### Computed lattice parameter a and formation energy for crystals of space group P3m1 that contain sulfur

Here we look at 16 crystals of space group P3m1 that contain sulfur. For each one, the lattice parameter a and formation energy were computed with PBE+D3(BJ), using VASP 6.6.1, and the results are collected in the table. These calculations do not settle whether all of the crystals can be made. Some of them have so far only been studied on paper.

| crystal | a (Å) | formation energy (eV/atom) |
|---|---|---|
| TaBiSe2S2 | 3.4877 | -0.42 |
| W2SnS6 | 3.2934 | -0.61 |
| Hf4Te3Se3S2 | 3.7437 | -1.22 |
| Nb2W2Se3S5 | 3.2682 | -0.90 |
| Mo3SnSe2S6 | 3.2915 | -0.66 |
| V2WMoS8 | 3.1448 | -0.98 |
| Ti4Te3Se3S2 | 3.4817 | -0.91 |
| HfSn4Se2S8 | 3.6867 | -0.72 |
| NbSn3SeS7 | 3.5329 | -0.42 |
| Re2W2SeS7 | 3.1530 | -0.63 |
| VPtSe2S2 | 3.5155 | -0.56 |
| Nb2WMoS8 | 3.2237 | -1.06 |
| Nb2Te2SeS | 3.4903 | -0.71 |
| Ga3InS4 | 3.6529 | -0.67 |
| HfW2S6 | 3.2644 | -1.06 |
| NbRe3Se2S6 | 3.2295 | -0.52 |

For formation energy and lattice parameter a, this table shows no clear relation.